Here are 8 crystals that contain sulfur. The columns show minimum direct gaps. These are calculated values. The method is PBEsol+SOC, and the program is GPAW. The structures came from an earlier relaxation. That relaxation used PBE. The mean atomic mass is not a calculated result. It follows from the formula.

| crystal | mean atomic mass (u) | minimum direct gap (eV) |
|---|---|---|
| SO3 (R-3c) | 20.01 | 1.58 |
| Mg2SeS (Pmn2_1) | 39.91 | 2.49 |
| Al2SeS (Pmn2_1) | 41.25 | 1.67 |
| MgZnSeS (Pmm2) | 50.18 | 1.77 |
| Zn2SeS (Pmn2_1) | 60.45 | 1.24 |
| ZnCdSeS (Pmm2) | 72.21 | 0.70 |
| Cd2SeS (Pmn2_1) | 83.96 | 0.46 |
| In2SeS (Pmn2_1) | 85.17 | 1.35 |

A higher mean atomic mass mostly goes with a smaller minimum direct gap. The link is not strict. MgZnSeS and SO3 break this trend. MgZnSeS has the higher mean atomic mass of the two, 50.18 u against 20.01 u. Yet its minimum direct gap is larger: 1.77 eV against 1.58 eV. Cd2SeS and In2SeS are close in mean atomic mass, with 83.96 u and 85.17 u. They differ clearly in minimum direct gap. The values are 0.46 eV and 1.35 eV.